The table lists elastic constant C44 and electronic permittivity for 11 crystals that contain hafnium. All values were calculated with PBEsol in VASP.

<table>
<tr><th>crystal</th><th>C44 (GPa)</th><th>electronic relative permittivity</th></tr>
<tr><td>HfSi4GeN8 (F-43m)</td><td>192.89</td><td>6.4</td></tr>
<tr><td>HfGeO4 (P-42_1m)</td><td>117.10</td><td>4.7</td></tr>
<tr><td>HfGeO4 (I4_1/amd)</td><td>92.22</td><td>4.3</td></tr>
<tr><td>HfPdGe (half-Heusler)</td><td>80.04</td><td>18.5</td></tr>
<tr><td>HfZn2SnO6 (R3)</td><td>76.53</td><td>4.7</td></tr>
<tr><td>BaCaHf2O6 (P4/mmm)</td><td>66.94</td><td>4.6</td></tr>
<tr><td>HfCdAs2O8 (I-4m2)</td><td>62.43</td><td>4.1</td></tr>
<tr><td>HfSnO3 (R3m)</td><td>52.13</td><td>5.8</td></tr>
<tr><td>RbScHf2O6 (P4/mmm)</td><td>45.81</td><td>4.5</td></tr>
<tr><td>La2HfPbO6 (R-3)</td><td>39.38</td><td>5.2</td></tr>
<tr><td>ZrHfO4 (I4_1/a)</td><td>31.58</td><td>5.4</td></tr>
</table>

Sorting by electronic permittivity gives no clear order in the elastic constant C44. HfSi4GeN8 has the highest elastic constant C44 in the table, 192.89 GPa. The lowest elastic constant C44 belongs to ZrHfO4, with 31.58 GPa. 4 crystals contain germanium. Their mean elastic constant C44 is 120.56 GPa. For the others it is 53.54 GPa.